This brief records the density, refractive index and birefringence calculated for 7 crystals that contain barium. All values came from r2SCAN calculations run in the unnamed code.

| crystal | density (g/cm³) | long-wavelength refractive index | birefringence, extraordinary less ordinary index |
|---|---|---|---|
| Ba2LaTaO6 (R-3) | 7.08 | 2.08 | −0.03 |
| Ba2ZnMoO6 (Fm-3m) | 6.62 | 2.22 | 0.00 |
| Ba2CdSe2F2 (P-4m2) | 5.51 | 2.12 | −0.19 |
| Ba2SnO4 (I4/mmm) | 6.60 | 2.00 | 0.03 |
| BaO2 (I4/mmm) | 5.65 | 1.83 | 0.07 |
| Ba2TiSnO6 (Fm-3m) | 6.66 | 2.21 | 0.00 |
| Ba2TiSiO6 (Fm-3m) | 6.32 | 2.27 | 0.00 |

Of all entries, Ba2LaTaO6 gave the highest density (7.08 g/cm³) and Ba2CdSe2F2 the lowest (5.51 g/cm³). Sorting by the density did not bring the refractive index into any clear order here.